For this exercise we calculated the mean nearest-neighbour distance and minimum optical phonon frequency of 19 crystals of space group Amm2 that contain oxygen with MACE-MPA-0, using MACE 0.3.16, and collected the results in the table.

| crystal | mean nearest-neighbour distance (Å) | min. optical phonon at Γ (cm⁻¹) |
|---|---|---|
| Be3CoO4 | 1.658 | 80 |
| LiCu3O8 | 1.767 | -31 |
| Li2NbSbO6 | 1.926 | 38 |
| HfWO5 | 1.934 | -110 |
| MgCu3O4 | 1.937 | 46 |
| Ca2TiSnO6 | 2.012 | -35 |
| ZrHf2TaO8 | 2.038 | -87 |
| Hf3NbO8 | 2.039 | 72 |
| Sr2ScNbO6 | 2.115 | 53 |
| SrZr2SnO6 | 2.121 | -98 |
| RbKTa2O6 | 2.148 | -39 |
| Ba3Ti2SnO9 | 2.152 | -250 |
| Ba2NbBiO6 | 2.166 | 20 |
| BaCaSn2O6 | 2.167 | -87 |
| BaCaHf2O6 | 2.169 | -85 |
| KScPb2O6 | 2.188 | -59 |
| La2YScO6 | 2.219 | 81 |
| K4BiAsO5 | 2.249 | -55 |
| Ba3ZrHfSnO9 | 2.268 | 76 |

Sorting the crystals by mean nearest-neighbour distance does not bring any order into the minimum optical phonon frequency. Split the table into the 4 crystals that contain niobium and the rest. The mean minimum optical phonon frequency is 46 cm⁻¹ in the first group and -44 cm⁻¹ in the second. The phonon frequencies listed here include negative numbers. These should be read as imaginary frequencies, which mean that this form of the structure is not stable.